The lattice parameter a, transverse speed of sound and longitudinal speed of sound of crystals of space group P-62m that contain tin

Here are 6 crystals of space group P-62m that contain tin with their lattice parameter a, transverse speed of sound and longitudinal speed of sound. None of these numbers were measured. They come from PET-OMat-S calculations run in UPET.

```
crystal,a (Å),transverse speed of sound (km/s),longitudinal speed of sound (km/s)
La2Zn6Sn3,8.0569,2.05,3.8
Li6CoSn2,7.8735,2.25,4.0
ThCoSn,7.3324,2.13,4.0
HfCuSn,6.5396,2.15,4.1
ZrHfSn,7.7660,2.31,4.3
Fe6SiSn2,6.8678,1.89,4.4
```

There is a clear trend. A larger lattice parameter a tends to come with a lower longitudinal speed of sound. A few crystals may break it. ZrHfSn and ThCoSn go against the trend. The lattice parameter a is 7.7660 Å for ZrHfSn and 7.3324 Å for ThCoSn. But the longitudinal speed of sound is 4.3 km/s for ZrHfSn and 4.0 km/s for ThCoSn, so it is higher for ZrHfSn.